Calculations with r2SCAN, run in the unnamed code, provide the minimum direct gap, volume per atom and effective electron mass of the 7 crystals of space group P-6m2 below.

| crystal | minimum direct gap (eV) | volume per atom (Å³) | electron mass (mₑ) |
|---|---|---|---|
| SnSiO4 | 3.563 | 22.21 | 0.58 |
| AlGaIn2S6 | 0.770 | 20.90 | 0.15 |
| Y2BeAs2Te | 1.914 | 29.61 | 0.57 |
| BaAs | 1.085 | 36.57 | 0.20 |
| YSc2AlO6 | 4.006 | 12.28 | 0.63 |
| GeSnO4 | 2.859 | 24.45 | 0.33 |
| SiCO4 | 6.168 | 13.25 | 0.68 |

A larger effective electron mass generally goes along with a larger minimum direct gap in this table, although the trend is not strict. Y2BeAs2Te runs against this trend. Its effective electron mass is larger than that of GeSnO4 (0.57 mₑ against 0.33 mₑ), yet its minimum direct gap is smaller (1.914 eV against 2.859 eV).

The table places SiCO4 at the top in effective electron mass with 0.68 mₑ and AlGaIn2S6 at the bottom with 0.15 mₑ. Among the crystals that contain oxygen, 4 in number, the effective electron mass averages 0.56 mₑ. Among the rest it averages 0.31 mₑ.